A table of mean nearest-neighbour distance, effective electron mass and minimum direct gap for crystals of space group F-43m

For 6 crystals of space group F-43m, the mean nearest-neighbour distance, effective electron mass and minimum direct gap were calculated with LDA. The calculations were done in CP2K. The table shows the results.

| crystal | mean nearest-neighbour distance (Å) | electron mass (mₑ) | minimum direct gap (eV) |
|---|---|---|---|
| CsRbTeI6 | 3.18 | 0.19 | 1.234 |
| ZrSiO4 | 1.67 | 0.63 | 4.905 |
| SnSiO4 | 1.65 | 0.48 | 3.227 |
| TiSiO4 | 1.64 | 3.25 | 4.347 |
| SiGeO4 | 1.61 | 0.53 | 4.794 |
| SiCO4 | 1.40 | 0.75 | 6.746 |

The columns for minimum direct gap and effective electron mass show a trend. The effective electron mass mostly increases as the minimum direct gap increases. Comparing ZrSiO4 and TiSiO4 shows an exception. The minimum direct gap is larger for ZrSiO4 (4.905 eV) than for TiSiO4 (4.347 eV). The effective electron mass, however, is smaller for ZrSiO4 (0.63 mₑ) than for TiSiO4 (3.25 mₑ). The effective electron mass ranges from 0.19 mₑ for CsRbTeI6 to 3.25 mₑ for TiSiO4.